### Minimum direct gap, effective hole mass and mean nearest-neighbour distance of crystals that contain cadmium

The table below lists the minimum direct gap, effective hole mass and mean nearest-neighbour distance of 10 crystals that contain cadmium. All values were calculated with LDA in CP2K.

| crystal | structure | minimum direct gap (eV) | hole mass (mₑ) | mean nearest-neighbour distance (Å) |
|---|---|---|---|---|
| Cd5HgTe6 | Cm | 0.4 | 0.1 | 2.79 |
| MgZn2CdO4 | P3m1 | 0.5 | 0.6 | 1.98 |
| GaInCdO4 | R3m | 0.6 | 0.9 | 2.03 |
| Cd3SeS2 | Cm | 0.7 | 0.2 | 2.53 |
| ZnCdTe2 | R3m | 0.8 | 0.2 | 2.66 |
| Zn3Cd2Te5 | R3m | 0.8 | 0.2 | 2.65 |
| CdS | zinc blende | 0.9 | 0.2 | 2.51 |
| MgZn4CdS6 | R3m | 1.5 | 0.5 | 2.32 |
| CdSiH2O4 | Pm | 2.7 | 1.2 | 1.39 |
| ZnCdC2O6 | R-3 | 4.1 | 1.6 | 1.46 |

Among these crystals, CdSiH2O4 had the smallest mean nearest-neighbour distance (1.39 Å) and Cd5HgTe6 the largest (2.79 Å). Crystals with a larger effective hole mass generally had a smaller mean nearest-neighbour distance. This did not hold for GaInCdO4 and MgZn2CdO4. The effective hole mass of GaInCdO4, 0.9 mₑ, exceeded that of MgZn2CdO4, 0.6 mₑ, but the mean nearest-neighbour distance of GaInCdO4 was larger, at 2.03 Å against 1.98 Å.